Here we look at 14 crystals of space group R3m. Their minimum direct gaps were calculated in SIESTA with LDA, and the table below shows the results. Before these calculations, all structures were relaxed with a different method, PBE. Unlike the other columns, the mean atomic mass was not calculated but simply follows from the formula of each crystal.

| crystal | minimum direct gap (eV) | mean atomic mass (u) |
|---|---|---|
| Y4CdAs4S | 1.4 | 79.98 |
| Al3GaSb4 | 0.4 | 79.71 |
| AlGaSbP | 0.3 | 62.36 |
| Ga2AsP | 0.7 | 61.34 |
| Al4Ga3As7 | 0.7 | 60.11 |
| AlGaIn2P4 | 0.7 | 56.28 |
| Al2In3P5 | 1.1 | 55.33 |
| Ga4InP5 | 0.8 | 54.86 |
| AlInP2 | 1.1 | 50.94 |
| Al4InAs2P3 | 1.7 | 46.55 |
| ZnAlInO4 | 1.8 | 38.74 |
| Sc4Al2InN7 | 1.6 | 31.90 |
| YSc2Al2N5 | 1.2 | 30.28 |
| Si6SnC7 | 2.3 | 26.52 |

The minimum direct gap ranges from 0.3 eV for AlGaSbP up to 2.3 eV for Si6SnC7. On the whole, the mean atomic mass falls as the minimum direct gap rises: where the minimum direct gap is larger, the mean atomic mass is usually lower. Not every pair follows the trend. Compare Y4CdAs4S and AlGaIn2P4: the minimum direct gap is 1.4 eV for Y4CdAs4S and 0.7 eV for AlGaIn2P4, while the mean atomic mass is 79.98 u and 56.28 u, so here the mean atomic mass is higher for the crystal whose minimum direct gap is larger. Averaged over the 6 crystals that contain gallium, the minimum direct gap comes to 0.6 eV, compared with 1.5 eV for the rest of the table.